Crystals of space group Cm that contain carbon: mean nearest-neighbour distance and Young's modulus

Values for mean nearest-neighbour distance and Young's modulus of 11 crystals of space group Cm that contain carbon come from PET-OMAD-S calculations run in UPET 0.3.1. The mean atomic mass is not a computed result, it follows from the formula.

| crystal | mean nearest-neighbour distance (Å) | mean atomic mass (u) | Young's modulus (GPa) |
|---|---|---|---|
| Ta3W3C5 | 2.16 | 104.95 | 442.0 |
| HfTaC2 | 2.24 | 95.87 | 417.2 |
| VW3CN3 | 1.97 | 82.06 | 310.6 |
| Ti2Ta4WC7 | 2.16 | 77.68 | 409.0 |
| Zr2HfWC4 | 2.24 | 74.10 | 403.5 |
| Si4GeSn2C | 2.20 | 54.30 | 109.4 |
| SiSnC | 1.90 | 52.94 | 97.3 |
| SiGe2Sn3C6 | 1.98 | 50.13 | 248.1 |
| Si8Ge6SnC | 2.27 | 49.45 | 120.1 |
| Si2SnC | 2.07 | 46.72 | 113.1 |
| Si7Ge2C | 2.18 | 35.39 | 144.0 |

Where the Young's modulus is higher, the mean atomic mass is mostly higher as well. Compare Si7Ge2C and SiSnC: the Young's modulus of Si7Ge2C is higher (144.0 GPa against 97.3 GPa), while its mean atomic mass is lower (35.39 u against 52.94 u).

At 442.0 GPa, the Young's modulus of Ta3W3C5 is the highest here. The Young's modulus of SiSnC, 97.3 GPa, is the lowest. The 6 crystals that contain silicon have a mean Young's modulus of 138.7 GPa, the others 396.5 GPa.